The following table summarizes the Young's modulus, transverse speed of sound and minimum optical phonon frequency of 17 crystals of space group Amm2, as calculated with UPET at the PET-OMat-S level.

```
crystal       Young's modulus (GPa)  transverse speed of sound (km/s)  min. optical phonon at Γ (cm⁻¹)
FeCoB2                          370                               4.5                            218.6
VW2CN2                          516                               4.0                            124.8
CoNi2B3                         302                               4.0                            135.1
Ta2W3CN4                        486                               3.5                             77.1
TiNbAl3RhRu4                    261                               3.5                             95.1
ZrTiNiSi3                       159                               3.4                            115.1
ZrWSi2Ge2                       230                               3.4                            119.1
ZrHf2MoO8                       236                               3.3                             88.6
Co5RuW2                         347                               3.2                            102.4
Hf3WO8                          256                               3.1                             90.4
ZrHf3CN                         248                               3.0                             49.7
FeCuBC                          161                               2.9                            172.2
Ni5IrWMo                        257                               2.8                            101.1
La2AlSi                          81                               2.5                             77.1
CoPd5Si2Ge                      125                               2.2                             65.3
Zr2CoAg                          69                               1.8                             93.1
Mg7PbTe2Se6                      26                               1.6                             23.6
```

Crystals with a higher transverse speed of sound tend to have a higher Young's modulus as well. This tendency does not hold for ZrTiNiSi3 and Ni5IrWMo. Although ZrTiNiSi3 has the higher transverse speed of sound of the two (3.4 km/s against 2.8 km/s), its Young's modulus, 159 GPa, is lower than that of Ni5IrWMo, 257 GPa. An additional counterexample is provided by ZrWSi2Ge2 relative to Hf3WO8. The higher transverse speed of sound is found for ZrWSi2Ge2 (3.4 km/s, as opposed to 3.1 km/s), while the Young's modulus of ZrWSi2Ge2, at 230 GPa, is lower than that of Hf3WO8 at 256 GPa. For the 3 crystals that contain boron, the transverse speed of sound averages 3.8 km/s, against 3.0 km/s for all other entries.